# Results for point defects in crystals that contain niobium: change in volume per atom, density of states near the Fermi level and distance to the site's neighbours

In this table you will find 8 point defects in crystals that contain niobium. I computed their change in volume per atom, density of states near the Fermi level and distance to the site's neighbours with HSE12s, running the unnamed code.

\begin{tabular}{lrrrrr}
\hline
crystal & crystal structure & defect & change in volume (\%) & DOS within 0.4 eV of the Fermi level (states/eV per atom) & mean distance to neighbours (Å) \\
\hline
Nb2AlC & P6\_3/mmc & 12.5\% Cd & 1.178 & 0.3 & 3.01 \\
Nb & bcc & Lu-doped, cell of 32 atoms & 1.494 & 1.2 & 2.97 \\
Nb3Si & Pm-3n & Sb-doped, cell of 32 atoms & 1.463 & 0.9 & 2.93 \\
Nb3S4 & P6\_3/m & Te-doped, cell of 28 atoms & 3.728 & 0.3 & 2.76 \\
Sr3NbAl2O9 & P-3m1 & 16.7\% La & -0.009 & 0.2 & 2.70 \\
NbAlRu2 & Heusler & Si-doped, cell of 32 atoms & -0.639 & 0.2 & 2.62 \\
NbN & WC type & Fe-doped, cell of 36 atoms & -0.614 & 0.1 & 2.25 \\
BaNb4O6 & P4/mmm & Ta-doped, cell of 33 atoms & 0.014 & 0.2 & 2.06 \\
\hline
\end{tabular}

On the whole, crystals with a higher density of states near the Fermi level also have a larger change in volume per atom, though the rule is not strict. Compare Sb-doped Nb3Si and Te-doped Nb3S4. The density of states near the Fermi level is 0.9 states/eV per atom for Sb-doped Nb3Si and 0.3 states/eV per atom for Te-doped Nb3S4, the change in volume per atom 1.463 % and 3.728 %. Here the crystal with the higher density of states near the Fermi level has the smaller change in volume per atom, contrary to the trend. Of the crystals in the table, Lu-doped Nb has the highest density of states near the Fermi level (1.2 states/eV per atom) and Fe-doped NbN the lowest (0.1 states/eV per atom).